Calculated values, PBEsol+SOC in Elk: density of states near the Fermi level and Fermi velocity for 10 crystals of the CsCl type, one row per crystal. The crystal structures had been relaxed with PBEsol before these calculations. Mean atomic masses follow from the formulas alone.

| crystal | mean atomic mass (u) | DOS within 0.2 eV of the Fermi level (states/eV per atom) | mean Fermi velocity (×10⁵ m/s) |
|---|---|---|---|
| ZnAu | 131.18 | 0.24 | 14.861 |
| TiRu | 74.47 | 0.26 | 6.874 |
| ScPt | 120.02 | 0.63 | 6.507 |
| WMo | 139.90 | 0.51 | 6.300 |
| ScNi | 51.82 | 0.67 | 5.834 |
| ScCu | 54.25 | 0.67 | 4.952 |
| ScAl | 35.97 | 0.40 | 4.531 |
| ScAg | 76.41 | 0.84 | 4.395 |
| ScCd | 78.68 | 1.05 | 3.258 |
| GaCo | 64.33 | 0.69 | 2.500 |

The Fermi velocity and the density of states near the Fermi level tend to move in opposite directions in this table, although a few rows break the pattern. Compare ScPt and ScAl. The Fermi velocity of ScPt is higher (6.507 ×10⁵ m/s against 4.531 ×10⁵ m/s), and still its density of states near the Fermi level is higher (0.63 states/eV per atom against 0.40 states/eV per atom).